Computed elastic constant C33, longitudinal speed of sound, birefringence and elastic constant C11 of crystals of space group R-3m that contain nitrogen

The values in the table were obtained from PBEsol calculations in VASP 6.6.1 and cover the elastic constant C33, longitudinal speed of sound, birefringence and elastic constant C11 of 7 crystals of space group R-3m that contain nitrogen.

```
crystal    C33 (GPa)  longitudinal speed of sound (km/s)  birefringence, extraordinary less ordinary index  C11 (GPa)
SiGe5N8       562.84                                8.85                                            −0.020      525.2
Sr2BIN2        72.74                                4.05                                             0.091       80.5
Ca2NCl        112.69                                6.43                                            −0.082      134.6
Sc2AlInN4     422.77                                8.28                                            −0.038      407.4
MgSnN2        343.25                                7.28                                            −0.200      387.9
Si3Ge3N8      628.46                               10.00                                             0.047      592.7
RbN3           39.11                                3.03                                             0.368       19.6
```

The order of the crystals by elastic constant C33 matched their order by longitudinal speed of sound exactly. In this set, the longitudinal speed of sound was highest for Si3Ge3N8, with 10.00 km/s, and lowest for RbN3, with 3.03 km/s.